The table lists product of resistivity and mean free path and elastic constant C12 for 7 crystals of the CsCl type. All values were calculated with PBEsol in VASP 6.6.1.

<table>
<tr><th>crystal</th><th>resistivity × mean free path (×10⁻¹⁶ Ω m²)</th><th>C12 (GPa)</th></tr>
<tr><td>ZrRu</td><td>15.836</td><td>120.6</td></tr>
<tr><td>InPd</td><td>8.868</td><td>127.2</td></tr>
<tr><td>BeNi</td><td>6.640</td><td>160.5</td></tr>
<tr><td>MnRh</td><td>7.413</td><td>163.0</td></tr>
<tr><td>MnNi</td><td>7.696</td><td>166.0</td></tr>
<tr><td>TaMo</td><td>6.710</td><td>168.3</td></tr>
<tr><td>VFe</td><td>5.366</td><td>203.7</td></tr>
</table>

The product of resistivity and mean free path spans from 5.366 ×10⁻¹⁶ Ω m² for VFe to 15.836 ×10⁻¹⁶ Ω m² for ZrRu. The trend is negative. A higher elastic constant C12 usually comes with a smaller product of resistivity and mean free path. Not every pair fits. For MnNi, the elastic constant C12 is 166.0 GPa, higher than the 160.5 GPa of BeNi. Its product of resistivity and mean free path of 7.696 ×10⁻¹⁶ Ω m² is larger than the 6.640 ×10⁻¹⁶ Ω m² of BeNi.